## Crystals of space group P4mm: density and mean nearest-neighbour distance

We calculated the density and mean nearest-neighbour distance of 10 crystals of space group P4mm with SevenNet-0, using SevenNet, and collected the results in the table below.

```
crystal	density (g/cm³)	mean nearest-neighbour distance (Å)
W3MoO12	6.0	1.87
MgZrO3	3.7	2.03
HfTi2Pb3O9	8.3	2.04
Li2Be2CS	2.1	2.06
BaSrTi2O6	5.3	2.08
SrCaTiSnO6	5.0	2.10
TaVSi2P2	6.8	2.49
Ti2Al5Cu2Rh5	7.5	2.59
LiZnAl	3.2	2.74
LaGdAg4Sn4	8.1	2.86
```

The mean nearest-neighbour distance is largest for LaGdAg4Sn4 (2.86 Å) and smallest for W3MoO12 (1.87 Å). We see no clear link between the mean nearest-neighbour distance and the density for these crystals. With mean nearest-neighbour distances of 2.03 Å and 2.04 Å, MgZrO3 and HfTi2Pb3O9 are almost level, but the density separates them clearly: 3.7 g/cm³ against 8.3 g/cm³.